# Calculated density of states near the Fermi level and maximum atomic spin moment of crystals of space group P4/mmm

For 9 crystals of space group P4/mmm, the density of states near the Fermi level and maximum atomic spin moment were calculated with LDA. The calculations were run in GPAW, and the results are collected in the table below. Structural relaxation preceded these calculations and was done with PBEsol. Unlike the other columns, the mean atomic mass comes from the formula alone.

```
crystal    DOS within 0.2 eV of the Fermi level (states/eV per atom)  mean atomic mass (u)  max. spin moment of an atom (μB)
Sr2MnFeO6                                                      0.363                    38                             2.656
AlFe2Co                                                        0.989                    49                             1.847
AlFe2Ir                                                        1.414                    83                             0.648
FeCo2Pd                                                        0.939                    70                             2.657
FeCo7                                                          1.258                    59                             2.366
V2MnCo                                                         1.230                    54                             0.703
AlFe2Rh                                                        1.042                    60                             1.908
Co5Pd                                                          1.146                    67                             1.675
CdFeO2                                                         0.551                    50                             2.680
```

The maximum atomic spin moment ranges from 0.648 μB for AlFe2Ir to 2.680 μB for CdFeO2. Where the maximum atomic spin moment is larger, the density of states near the Fermi level is mostly lower. FeCo7 and AlFe2Co run against this tendency. FeCo7 has the larger maximum atomic spin moment (2.366 μB against 1.847 μB), yet its density of states near the Fermi level is higher (1.258 states/eV per atom against 0.989 states/eV per atom). The maximum atomic spin moment hardly separates Sr2MnFeO6 (2.656 μB) from FeCo2Pd (2.657 μB). The density of states near the Fermi level does, with 0.363 states/eV per atom against 0.939 states/eV per atom. In the sequence AlFe2Co 1.847 μB, AlFe2Rh 1.908 μB, AlFe2Ir 0.648 μB, the maximum atomic spin moment does not change monotonically.